**Table of band gaps for crystals that contain selenium**

For 11 crystals that contain selenium, the band gaps were calculated at the mBJ level using VASP 6.6.1. The results are collected in the following table. The geometries used here come from an earlier relaxation with r2SCAN+rVV10. The mean atomic mass is not a result of the calculations. It follows directly from the chemical formula.

```json
[
  {"crystal": "PbSe", "structure": "rock salt", "band gap (eV)": 0.9, "mean atomic mass (u)": 143},
  {"crystal": "HgPbSe2", "structure": "Cm", "band gap (eV)": 1.1, "mean atomic mass (u)": 141},
  {"crystal": "CdPbSe2", "structure": "Cm", "band gap (eV)": 0.7, "mean atomic mass (u)": 119},
  {"crystal": "ZnPbSe2", "structure": "Cm", "band gap (eV)": 1.2, "mean atomic mass (u)": 108},
  {"crystal": "GeSnTeSe", "structure": "Pmc2_1", "band gap (eV)": 0.7, "mean atomic mass (u)": 99},
  {"crystal": "SnSe", "structure": "Cmcm", "band gap (eV)": 0.4, "mean atomic mass (u)": 99},
  {"crystal": "MgPbSe2", "structure": "Cm", "band gap (eV)": 1.2, "mean atomic mass (u)": 97},
  {"crystal": "GeSe", "structure": "Pnma", "band gap (eV)": 1.2, "mean atomic mass (u)": 76},
  {"crystal": "Ge4Se3S", "structure": "Pm", "band gap (eV)": 1.3, "mean atomic mass (u)": 70},
  {"crystal": "CrSiSe3", "structure": "R-3", "band gap (eV)": 1.6, "mean atomic mass (u)": 63},
  {"crystal": "Se2C", "structure": "Pa-3", "band gap (eV)": 2.8, "mean atomic mass (u)": 57}
]
```

A higher mean atomic mass mostly goes with a smaller band gap in this table. The trend does not hold for every pair. HgPbSe2 has the higher mean atomic mass (141 u against 99 u), yet its band gap is larger than that of SnSe (1.1 eV against 0.4 eV). At one end of the band gap range stands Se2C with 2.8 eV. At the other end stands SnSe with 0.4 eV. The series ZnPbSe2 1.2 eV, CdPbSe2 0.7 eV, HgPbSe2 1.1 eV varies only one element down a group of the periodic table. The band gap does not move consistently in either direction.